Results for crystals of four elements: maximum zone-centre phonon frequency without LO shift and mean nearest-neighbour distance

Below are calculated values of maximum zone-centre phonon frequency without LO shift and mean nearest-neighbour distance for 14 crystals of four elements. All calculations used PET-OMAD-S in UPET.

| crystal | max. phonon at Γ, no LO shift (cm⁻¹) | mean nearest-neighbour distance (Å) |
|---|---|---|
| MgAl4SnN6 (Cm) | 736.6 | 1.9146 |
| YInAs2N4 (P-4m2) | 581.4 | 2.1099 |
| Ta2V3MoC6 (P3m1) | 708.0 | 2.1156 |
| Sr3Nb4Pb3S16 (C2/m) | 474.9 | 2.4009 |
| AlBiAsP (P3m1) | 364.4 | 2.5070 |
| MgZnCdSe3 (P3m1) | 294.1 | 2.5144 |
| Zr2ZnCuSi4 (P-4m2) | 372.0 | 2.5692 |
| Hg6Te2SeS3 (P3m1) | 261.8 | 2.6014 |
| WMoSi2Ge2 (Cmmm) | 375.1 | 2.6264 |
| CaAl2SiPb (P3m1) | 320.6 | 2.6766 |
| LiGaCdPt (F-43m) | 333.0 | 2.7169 |
| Cd4HgTe3Se2 (Imm2) | 174.2 | 2.7297 |
| CdSnPbSe3 (P3m1) | 167.0 | 2.9096 |
| BaScAg2Sb4 (P4mm) | 174.5 | 2.9775 |

The mean nearest-neighbour distance is largest for BaScAg2Sb4, at 2.9775 Å, and smallest for MgAl4SnN6, at 1.9146 Å. The maximum zone-centre phonon frequency without LO shift and the mean nearest-neighbour distance tend to move in opposite directions. Where the maximum zone-centre phonon frequency without LO shift is higher, the mean nearest-neighbour distance is mostly smaller. One exception is WMoSi2Ge2 against MgZnCdSe3: WMoSi2Ge2 has the higher maximum zone-centre phonon frequency without LO shift (375.1 cm⁻¹ against 294.1 cm⁻¹), yet its mean nearest-neighbour distance is larger (2.6264 Å against 2.5144 Å).